**Minimum direct gaps of crystals that contain lead**

The table below lists the minimum direct gaps of 11 crystals that contain lead, as calculated with rev-vdW-DF2 in VASP 6.6.1. The crystal structures had been relaxed with r2SCAN before these calculations. The values of the mean atomic mass follow directly from the chemical formula and are not calculated results.

```
crystal	mean atomic mass (u)	minimum direct gap (eV)
SrTi2PbO6 (I4mm)	49	2.00
MgPbS2 (P3m1)	74	1.60
SrHf2PbO6 (P4/mmm)	75	3.30
BaHf2PbO6 (P4/mmm)	80	3.70
HfPbO3 (cubic perovskite)	87	2.46
WPb3BrClO5 (Cmcm)	91	2.56
HgPbS2 (P3m1)	118	0.74
CdPbSe2 (P6_3mc)	119	1.11
PbS (rock salt)	120	0.40
Pb8TeSe7 (C2/m)	146	0.31
Pb3TeSe2 (C2/c)	151	0.49
```

A larger minimum direct gap tends to go with a lower mean atomic mass in this table. BaHf2PbO6 and SrTi2PbO6 run against this tendency. Although BaHf2PbO6 has the larger minimum direct gap (3.70 eV, compared with 2.00 eV for SrTi2PbO6), its mean atomic mass of 80 u is higher than the 49 u of SrTi2PbO6.